For 12 crystals of space group P-4m2, the table gives maximum zone-centre phonon frequency without LO shift and estimated Vickers hardness as calculated with PBEsol in the unnamed code.

```
crystal      max. phonon at Γ, no LO shift (cm⁻¹)  estimated Vickers hardness (GPa)
Si3Ge                                      484.76                              8.94
GeSn2C                                     472.68                              5.72
Al3AsP2                                    461.73                              6.58
GaIn3As2N2                                 450.33                              3.75
SiGe3                                      392.48                              8.03
Ga3AlAs4                                   375.77                              6.39
GaInP2                                     337.26                              6.09
Al2GaInSb4                                 322.77                              4.08
In3AsP2                                    319.82                              4.57
AlGaIn2Sb4                                 308.03                              3.55
GaInAs2                                    237.38                              4.90
GaIn3Sb2As2                                226.31                              3.43
```

As a rule, where the maximum zone-centre phonon frequency without LO shift is higher, the estimated Vickers hardness is higher too. GeSn2C and SiGe3 run against this: GeSn2C has the higher maximum zone-centre phonon frequency without LO shift (472.68 cm⁻¹ against 392.48 cm⁻¹), yet its estimated Vickers hardness is lower (5.72 GPa against 8.03 GPa). GaIn3As2N2 and GaInP2 also run against the tendency, since the maximum zone-centre phonon frequency without LO shift is higher for GaIn3As2N2 (450.33 cm⁻¹ against 337.26 cm⁻¹) but the estimated Vickers hardness of GaIn3As2N2 (3.75 GPa) is lower than that of GaInP2 (6.09 GPa).